Below you will find 9 crystals of space group Pmm2, each with its density of states near the Fermi level, formation energy, density and volume per atom. These numbers were calculated, not measured: the method is PBE+D3(BJ), and the program is VASP 6.6.1.

| crystal | DOS within 0.2 eV of the Fermi level (states/eV per atom) | formation energy (eV/atom) | density (g/cm³) | volume per atom (Å³) |
|---|---|---|---|---|
| HfSnPbC | 0.469 | 0.3713 | 9.252 | 23.2 |
| Ni2PBr2Cl | 0.366 | -0.3608 | 4.715 | 20.2 |
| CdGeI2O2 | 0.226 | -0.9085 | 5.921 | 22.0 |
| ScAgSeO | 0.225 | -1.1734 | 3.966 | 25.9 |
| Al4As2PN | 0.199 | 0.0746 | 3.151 | 19.9 |
| AlB3Sb2P2 | 0.198 | 0.7055 | 3.922 | 19.3 |
| MgSiI2O2 | 0.196 | -1.6082 | 4.924 | 19.0 |
| Ga2B2SbN3 | 0.128 | -0.1844 | 5.511 | 12.2 |
| ZnCdSn2O4 | 0.109 | -1.0772 | 5.856 | 17.0 |

There is a tendency here: a larger volume per atom usually goes along with a higher density of states near the Fermi level. Here is one case that does not fit: the volume per atom is 25.9 Å³ for ScAgSeO and 20.2 Å³ for Ni2PBr2Cl, while the density of states near the Fermi level is 0.225 states/eV per atom for ScAgSeO and 0.366 states/eV per atom for Ni2PBr2Cl, so ScAgSeO has the lower density of states near the Fermi level of the two. Ni2PBr2Cl and Al4As2PN are close in volume per atom, 20.2 Å³ against 19.9 Å³, yet they differ clearly in density of states near the Fermi level, 0.366 states/eV per atom against 0.199 states/eV per atom.